Calculated distance to the site's neighbours and change in volume per atom: point defects in crystals that contain silicon

10 point defects in crystals that contain silicon, distance to the site's neighbours and change in volume per atom. All values calculated with MACE-MPA-0 in MACE.

```
crystal   crystal structure                      defect  mean distance to neighbours (Å)  change in volume (%)
Si5Ge7                   R3                     14.3% N                            2.078                 -10.0
Si5Ge                  P2/m   N-doped, cell of 24 atoms                            2.066                  -4.9
IrRuSi2              P4/mmm  Ni-doped, cell of 32 atoms                            2.693                  -0.7
Nb5Si3             P6_3/mcm                       5% Hf                            2.690                   0.3
BeSiN2               Pna2_1  Ga-doped, cell of 64 atoms                            1.909                   0.8
Si3GeC2               I-4m2  Ga-doped, cell of 30 atoms                            2.056                   0.9
NiPtSi2                  Pm                    8.33% Ge                            2.712                   1.1
Si2Ge3Sn               P3m1  Sb-doped, cell of 36 atoms                            2.678                   1.4
Si3Ge3N8               R-3m  Sb-doped, cell of 28 atoms                            2.084                   3.9
SiO2                 P3_121                    8.33% Al                            1.746                   5.3
```

The distance to the site's neighbours of NiPtSi2 with 8.33% Ge, 2.712 Å, is the largest in the table. That of SiO2 with 8.33% Al, 1.746 Å, is the smallest. For these crystals, change in volume per atom and distance to the site's neighbours are not related in any evident way.